# Crystals of space group R3m: calculated longitudinal speed of sound, formation energy, Young's modulus and elastic constant C13

Calculated with PBEsol in the unnamed code, the longitudinal speed of sound, formation energy, Young's modulus and elastic constant C13 of 6 crystals of space group R3m are collected in the table below.

| crystal | longitudinal speed of sound (km/s) | formation energy (eV/atom) | Young's modulus (GPa) | C13 (GPa) |
|---|---|---|---|---|
| TaMoC2 | 5.7 | 0.215 | 138.47 | 208 |
| CuAg3Ge4P4S4 | 4.8 | −0.133 | 69.97 | 59 |
| CuGeAsS | 5.0 | −0.218 | 93.46 | 40 |
| Ga5AsP4 | 5.8 | −0.384 | 126.54 | 38 |
| GaIn6As7 | 4.1 | −0.199 | 70.80 | 33 |
| HgZnTe2 | 3.1 | −0.254 | 46.99 | 30 |

By and large, elastic constant C13 increases along with formation energy across these crystals. Against the tendency, GaIn6As7 shows a higher formation energy than CuGeAsS (−0.199 eV/atom vs. −0.218 eV/atom), while its elastic constant C13 is lower (33 GPa vs. 40 GPa). For the 3 entries that contain arsenic, the mean formation energy comes to −0.267 eV/atom. For the rest it is −0.057 eV/atom. The highest formation energy in the table belongs to TaMoC2 (0.215 eV/atom), the lowest to Ga5AsP4 (−0.384 eV/atom).